Band gap on the k-point mesh, maximum atomic spin moment and formation energy in a set of crystals that contain magnesium

This table collects calculated band gap on the k-point mesh, maximum atomic spin moment and formation energy for 9 crystals that contain magnesium, obtained with PBE+U in VASP 6.6.1. Gaps under 0.1 eV are given as zero. The column for mean atomic mass follows from the formula of each crystal and does not depend on the calculations.

```json
[
  {"crystal": "Eu4MgNi (F-43m)", "gap on the k-point mesh (eV)": 0.0, "mean atomic mass (u)": 115.1, "max. spin moment of an atom (μB)": 6.8, "formation energy (eV/atom)": -0.07},
  {"crystal": "EuMgPb (Pnma)", "gap on the k-point mesh (eV)": 0.0, "mean atomic mass (u)": 127.8, "max. spin moment of an atom (μB)": 6.8, "formation energy (eV/atom)": -0.46},
  {"crystal": "Eu2Mg7F18 (P-1)", "gap on the k-point mesh (eV)": 3.2, "mean atomic mass (u)": 30.2, "max. spin moment of an atom (μB)": 6.7, "formation energy (eV/atom)": -3.88},
  {"crystal": "K3MgMn2F9 (P4/mmm)", "gap on the k-point mesh (eV)": 2.9, "mean atomic mass (u)": 28.2, "max. spin moment of an atom (μB)": 4.7, "formation energy (eV/atom)": -3.21},
  {"crystal": "Mg2VMnF10 (P2_1/c)", "gap on the k-point mesh (eV)": 0.7, "mean atomic mass (u)": 24.6, "max. spin moment of an atom (μB)": 3.8, "formation energy (eV/atom)": -3.34},
  {"crystal": "CaMg2Fe2O5 (Cm)", "gap on the k-point mesh (eV)": 2.8, "mean atomic mass (u)": 28.0, "max. spin moment of an atom (μB)": 3.7, "formation energy (eV/atom)": -2.46},
  {"crystal": "K4MgNi3F12 (Im-3m)", "gap on the k-point mesh (eV)": 5.2, "mean atomic mass (u)": 29.2, "max. spin moment of an atom (μB)": 1.8, "formation energy (eV/atom)": -2.90},
  {"crystal": "MgVB2O6 (P-1)", "gap on the k-point mesh (eV)": 1.7, "mean atomic mass (u)": 19.3, "max. spin moment of an atom (μB)": 1.0, "formation energy (eV/atom)": -2.79},
  {"crystal": "MgVCuO4 (Cmcm)", "gap on the k-point mesh (eV)": 1.4, "mean atomic mass (u)": 29.0, "max. spin moment of an atom (μB)": 0.0, "formation energy (eV/atom)": -2.22}
]
```

On average, the maximum atomic spin moment is 6.8 μB for the 3 crystals that contain europium and 2.5 μB for the rest. Crystals with a higher mean atomic mass mostly have a larger maximum atomic spin moment as well. Compared with Mg2VMnF10, MgVCuO4 has a higher mean atomic mass (29.0 u against 24.6 u) but a smaller maximum atomic spin moment (0.0 μB against 3.8 μB), which runs against the trend.